**Calculated maximum atomic spin moment, degree of spin polarisation near the Fermi level and density of crystals of space group Cmmm**

The table below lists the maximum atomic spin moment, degree of spin polarisation near the Fermi level and density of 12 crystals of space group Cmmm, as calculated with PBE in VASP 6.6.1.

```
crystal   max. spin moment of an atom (μB)  degree of spin polarisation (%)  density (g/cm³)
NbCrS2O2                              2.65                            43.18              4.6
Fe5NiPt2                              2.76                            53.46             11.7
TiCrS4                                2.29                            73.63              3.4
FeNi2                                 2.76                            62.25              8.6
Fe4Co3Pt                              2.82                            69.64             10.2
MnCrS4                                2.76                            58.69              3.7
Ni3Pt                                 0.77                            70.67             12.5
VWSe4                                 0.75                            13.11              7.1
Fe5CuPt2                              2.79                            58.83             11.7
Fe3Ni2Pt                              2.79                            48.48             10.9
LaEuAl8                               6.54                            13.01              4.0
Mn3FeNi4                              3.49                            59.81              7.8
```

In this table, the density and the degree of spin polarisation near the Fermi level show no clear relation to each other. Of the crystals in the table, Ni3Pt has the highest density, at 12.5 g/cm³, and TiCrS4 the lowest, at 3.4 g/cm³. For the 5 crystals that contain platinum, the mean density amounts to 11.4 g/cm³, compared with 5.6 g/cm³ for the remainder of the table.

With PBE, calculated volumes generally exceed measured ones by a small amount, so that densities come out slightly too low.